This entry records band gap and mean nearest-neighbour distance for 12 films that contain indium. None of the values are measured: each comes from a PBEsol calculation in the unnamed plane-wave code.

```
crystal            crystal structure                     film  band gap (eV)  mean nearest-neighbour distance (Å)
Al4In2Cu3Au9(110)                  –   8 Å, Al at the surface            0.0                                2.700
GaInN2(11-20)                   R-3m                    9.4 Å            0.0                                2.033
InTlBi2(100)                    Pmma                    7.2 Å            0.0                                3.355
Nb8In(110)                    I4/mmm                   13.9 Å            0.0                                2.778
InPt3(311)                Cu3Au type                    3.6 Å            0.0                                2.638
In3Sn2Pb3(0001)                    –  11 Å, In at the surface            0.0                                3.342
In3SbTe2(100)                   Immm                    8.6 Å            0.0                                2.912
InAs(110)                          –   9 Å, As at the surface            0.8                                2.618
GaInSb2(100)                  Pmn2_1                    4.5 Å            1.0                                2.658
GaInP2(11-20)                   P3m1                    6.0 Å            1.0                                2.381
AlInSbAs(11-20)                 P3m1                    8.6 Å            1.2                                2.538
MgHfIn2O6(11-20)               P-3m1                    7.0 Å            1.8                                2.030
```

There is a general tendency in the table for a larger mean nearest-neighbour distance to go with a smaller band gap, although it does not hold for every pair. GaInSb2(100) goes against this: its mean nearest-neighbour distance is larger than that of GaInN2(11-20) (2.658 Å against 2.033 Å), yet its band gap is larger (1.0 eV against 0.0 eV). Al4In2Cu3Au9(110) and GaInSb2(100) have almost the same mean nearest-neighbour distance (2.700 Å and 2.658 Å), yet their values of band gap differ clearly: 0.0 eV against 1.0 eV. Mean nearest-neighbour distance runs from 2.030 Å for MgHfIn2O6(11-20) up to 3.355 Å for InTlBi2(100).